Data for point defects in crystals that contain molybdenum: outward shift of the neighbours, gap between filled and empty levels and defect formation energy

The following table contains calculated values of the outward shift of the neighbours, gap between filled and empty levels and defect formation energy for 6 point defects in crystals that contain molybdenum. The calculations were carried out in the unnamed plane-wave code with rVV10.

```
crystal,crystal structure,defect,mean outward shift of neighbours (Å),gap between filled and empty levels (eV),defect formation energy (eV)
WMoTe2S2,P-6m2,"Te-on-W antisite, cell of 24 atoms",0.15,0.000,4.416
Mo2SBr2,Cmcm,"Br-on-S antisite (6-fold site), cell of 30 atoms",0.10,0.000,2.751
MoTe2,P6_3/mmc,"Mo vacancy, cell of 23 atoms",-0.05,0.000,2.162
MoCl3,C2/m,"Mo vacancy, cell of 31 atoms",0.02,0.076,-2.387
WMo3Te8,P-6m2,"Te vacancy (site 2 of 4), cell of 35 atoms",0.48,0.374,2.087
WMoTe2Se2,P3m1,"Mo-on-W antisite (site 1 of 2), cell of 36 atoms",0.00,0.492,-0.544
```

Averaged over the 3 crystals that contain tungsten, the gap between filled and empty levels is 0.289 eV, and averaged over the others, 0.025 eV. For most entries, a larger gap between filled and empty levels is accompanied by a lower defect formation energy. This does not hold for the Te vacancy in WMo3Te8 and the Mo vacancy in MoCl3. The gap between filled and empty levels of the Te vacancy in WMo3Te8 is larger (0.374 eV against 0.076 eV), but its defect formation energy is higher (2.087 eV against −2.387 eV).

The energies listed apply to neutral defects, where atoms are exchanged with the pure elements.